I ran r2SCAN calculations in the unnamed code for 10 crystals that contain zinc, and the table below gives the net spin moments per atom that came out of them. The mean atomic mass follows from the formula of each crystal and is not one of the calculated results.

| crystal | net moment per atom (μB) | mean atomic mass (u) |
|---|---|---|
| Mn3ZnGe2 (P6/mmm) | 1.40 | 62.58 |
| TbYZn4 (P6/mmm) | 1.09 | 84.89 |
| HfMnZn (Ama2) | 0.88 | 99.60 |
| V2Zn5In (C222) | 0.63 | 67.95 |
| V2Zn5Al (C222) | 0.63 | 56.97 |
| Mg4ZnNi3O8 (P-6m2) | 0.38 | 29.17 |
| Mg2ZnNiO4 (Pm) | 0.25 | 29.58 |
| Mg4Zn3NiO8 (P3m1) | 0.12 | 30.00 |
| ZnCuGe2O6 (R3) | 0.10 | 37.02 |
| Zn5CuO6 (Cm) | 0.08 | 40.54 |

The net spin moment per atom and the mean atomic mass broadly go together here, so that a larger net spin moment per atom usually comes with a higher mean atomic mass. Mg4ZnNi3O8 and Zn5CuO6 go against the trend. With a net spin moment per atom of 0.38 μB, Mg4ZnNi3O8 lies above Zn5CuO6 at 0.08 μB, while its mean atomic mass is lower, at 29.17 u against 40.54 u. Mn3ZnGe2 and HfMnZn go against it too, since Mn3ZnGe2 has the larger net spin moment per atom (1.40 μB against 0.88 μB) and yet its mean atomic mass is lower than that of HfMnZn (62.58 u against 99.60 u).